Data on crystals with the cubic Laves structure that contain tantalum: density of states near the Fermi level and lattice parameter a

This table collects calculated density of states near the Fermi level and lattice parameter a for 8 crystals with the cubic Laves structure that contain tantalum, obtained with PBEsol as implemented in VASP.

<table>
<tr><th>crystal</th><th>DOS within 0.2 eV of the Fermi level (states/eV per atom)</th><th>a (Å)</th></tr>
<tr><td>Ti2Ta</td><td>1.8</td><td>7.38</td></tr>
<tr><td>ZrTa2</td><td>1.9</td><td>7.79</td></tr>
<tr><td>TaNb2</td><td>0.8</td><td>7.57</td></tr>
<tr><td>TiTa2</td><td>2.0</td><td>7.62</td></tr>
<tr><td>TaBe2</td><td>0.7</td><td>6.48</td></tr>
<tr><td>TaCo2</td><td>1.4</td><td>6.64</td></tr>
<tr><td>TaRu2</td><td>1.2</td><td>7.13</td></tr>
<tr><td>TaZn2</td><td>0.4</td><td>7.01</td></tr>
</table>

Of all entries, TiTa2 has the highest density of states near the Fermi level (2.0 states/eV per atom) and TaZn2 the lowest (0.4 states/eV per atom). There is a tendency for the density of states near the Fermi level to be higher where the lattice parameter a is larger. For TaNb2 and TaCo2, the tendency is reversed. Although TaNb2 has the larger lattice parameter a (7.57 Å against 6.64 Å), its density of states near the Fermi level of 0.8 states/eV per atom is lower than that of TaCo2, 1.4 states/eV per atom.